This entry gives maximum atomic spin moment and density of states near the Fermi level for 7 crystals that contain sulfur. The values come from r2SCAN calculations in the unnamed code. Mean atomic mass does not depend on the calculations. The formula fixes it.

| crystal | structure | mean atomic mass (u) | max. spin moment of an atom (μB) | DOS within 0.2 eV of the Fermi level (states/eV per atom) |
|---|---|---|---|---|
| Sr2MgReS6 | I4/m | 57.8 | 0.76 | 0.36 |
| NiCu2SnS4 | I-4 | 54.1 | 1.12 | 0.45 |
| BaVS3 | P6_3/mmc | 56.9 | 1.13 | 0.42 |
| LiVS2 | P-3m1 | 30.5 | 1.74 | 0.33 |
| Ba2SrRuS6 | R-3 | 65.6 | 1.74 | 0.59 |
| MnCu3Se2S2 | Cmm2 | 58.5 | 2.74 | 0.33 |
| CrS | NiAs type | 42.0 | 3.73 | 0.42 |

CrS has the largest maximum atomic spin moment in the table, 3.73 μB. Sr2MgReS6 has the smallest maximum atomic spin moment, 0.76 μB. Sorting by maximum atomic spin moment does not put the density of states near the Fermi level in any clear order.